Lattice parameter a, band gap and formation energy of crystals of space group Pm that contain fluorine

For 13 crystals of space group Pm that contain fluorine, we calculated the lattice parameter a, band gap and formation energy with PBEsol in VASP 6.6.1, and the results are collected in the table below. The mean atomic mass is not a calculated quantity but follows directly from the chemical formula.

```
crystal          a (Å)  mean atomic mass (u)  band gap (eV)  formation energy (eV/atom)
Mo2Sn2N5F5      6.8053                 42.45          0.222                     -0.9465
CsGeI2F         5.9689                 95.67          0.899                     -1.4619
Na8Tl2Br2Cl7F   6.9519                 50.98          3.085                     -1.6866
La2In2N3F3      5.6269                 60.65          1.389                     -1.7382
Na8Tl2Br2Cl3F5  6.4663                 47.69          1.486                     -1.9704
La2Sc2N3F3      5.8324                 46.67          1.432                     -2.5288
La2Lu2N3F3      5.9903                 72.68          1.162                     -2.5364
La2Y2N3F3       6.0446                 55.46          1.192                     -2.5833
Ca4Cl5F3        6.8267                 32.88          4.788                     -2.9501
Mg4ClF7         5.4126                 22.14          4.324                     -3.2458
CaMg7O2F12      4.9262                 21.37          5.018                     -3.3957
Ba4ClF7         6.8369                 59.81          6.051                     -3.6789
Ca4ClF7         6.1165                 27.40          5.918                     -3.6804
```

Crystals with a larger band gap tend to have a lower formation energy. One departure from this trend involves Na8Tl2Br2Cl7F and La2Lu2N3F3: although the band gap of Na8Tl2Br2Cl7F is larger (3.085 eV versus 1.162 eV), its formation energy, -1.6866 eV/atom, is higher than that of La2Lu2N3F3, -2.5364 eV/atom. A further exception is Na8Tl2Br2Cl3F5 compared with La2Y2N3F3: its band gap is larger (1.486 eV against 1.192 eV), yet its formation energy is higher (-1.9704 eV/atom against -2.5833 eV/atom). Ba4ClF7 shows the largest band gap in the set, 6.051 eV, and Mo2Sn2N5F5 the smallest, 0.222 eV. The 3 crystals that contain calcium have a mean band gap of 5.241 eV, compared with 2.124 eV for the rest.

With PBEsol, calculated band gaps usually fall below the measured values.